# Calculated mean nearest-neighbour distance, density and formation energy for crystals that contain rhenium

This table collects calculated mean nearest-neighbour distance, density and formation energy for 8 crystals that contain rhenium. The method throughout is r2SCAN, and the program is VASP. Unlike the other columns, the mean atomic mass was not calculated but simply taken from the formula.

| crystal | structure | mean nearest-neighbour distance (Å) | density (g/cm³) | mean atomic mass (u) | formation energy (eV/atom) |
|---|---|---|---|---|---|
| ReWMoS9 | P3m1 | 2.15 | 3.87 | 62.88 | 0.00 |
| ReWMoSe9 | P3m1 | 2.29 | 5.26 | 98.06 | 0.19 |
| ReWMoO9 | P3m1 | 1.88 | 6.21 | 50.83 | -2.00 |
| MgReN2 | P6_3/mmc | 2.14 | 10.14 | 59.63 | -0.45 |
| RuRe2B2 | P4/mbm | 2.13 | 15.21 | 99.02 | -0.11 |
| V3Re7 | P3m1 | 2.67 | 16.72 | 145.63 | 0.11 |
| ZrHf3Re8 | P3m1 | 2.73 | 17.11 | 176.36 | -0.45 |
| Cr3Re7 | P3m1 | 2.60 | 17.44 | 145.95 | 0.27 |

As a rule, crystals with a larger mean nearest-neighbour distance also have a higher mean atomic mass, though the tendency is not strict. One exception is ReWMoS9. Its mean nearest-neighbour distance is larger than that of RuRe2B2 (2.15 Å against 2.13 Å), yet its mean atomic mass is lower (62.88 u against 99.02 u).

The mean nearest-neighbour distance rises at every step along ReWMoO9 1.88 Å, ReWMoS9 2.15 Å, ReWMoSe9 2.29 Å. In this series one element is replaced by the next one down its group, and nothing else changes. The largest mean nearest-neighbour distance in the table belongs to ZrHf3Re8 (2.73 Å). The smallest mean nearest-neighbour distance belongs to ReWMoO9 (1.88 Å).